Calculated mean nearest-neighbour distance, density, formation energy and band gap across crystals that contain cadmium

This table gathers 9 crystals that contain cadmium and gives the mean nearest-neighbour distance, density, formation energy and band gap of each, as PBEsol predicts them in the unnamed plane-wave code. These calculations do not show whether all of these crystals can actually be made, and some of them exist only on paper.

| crystal | structure | mean nearest-neighbour distance (Å) | density (g/cm³) | formation energy (eV/atom) | band gap (eV) |
|---|---|---|---|---|---|
| MgCdHg3Se5 | Imm2 | 2.6242 | 6.689 | -0.4733 | 0.00 |
| CaZn5CdPd5 | P3m1 | 2.6339 | 8.251 | -0.3240 | 0.00 |
| CdCu2SiO4 | Ama2 | 1.8140 | 5.799 | -1.2258 | 0.00 |
| Ti2CdSi | Imma | 2.6917 | 6.162 | -0.3124 | 0.00 |
| Mg2Cd2HgTe2Se3 | P1 | 2.6353 | 5.362 | -0.6336 | 0.85 |
| Cd4AuPd3Pb4 | C222 | 2.8389 | 11.519 | -0.1797 | 0.00 |
| YCdBrO2 | P2_1/m | 2.2863 | 4.988 | -2.2012 | 2.34 |
| MgZnCd2O4 | Pmmm | 2.2521 | 6.830 | -1.4485 | 0.00 |
| Zn3CdS4 | Amm2 | 2.3329 | 4.201 | -0.7200 | 1.76 |

Crystals with a higher density mostly have a smaller band gap. With a density of 4.988 g/cm³, YCdBrO2 outranks Zn3CdS4 at 4.201 g/cm³. Its band gap, however, comes out larger: 2.34 eV for YCdBrO2 against 1.76 eV for Zn3CdS4. The density ranges from 4.201 g/cm³ for Zn3CdS4 up to 11.519 g/cm³ for Cd4AuPd3Pb4.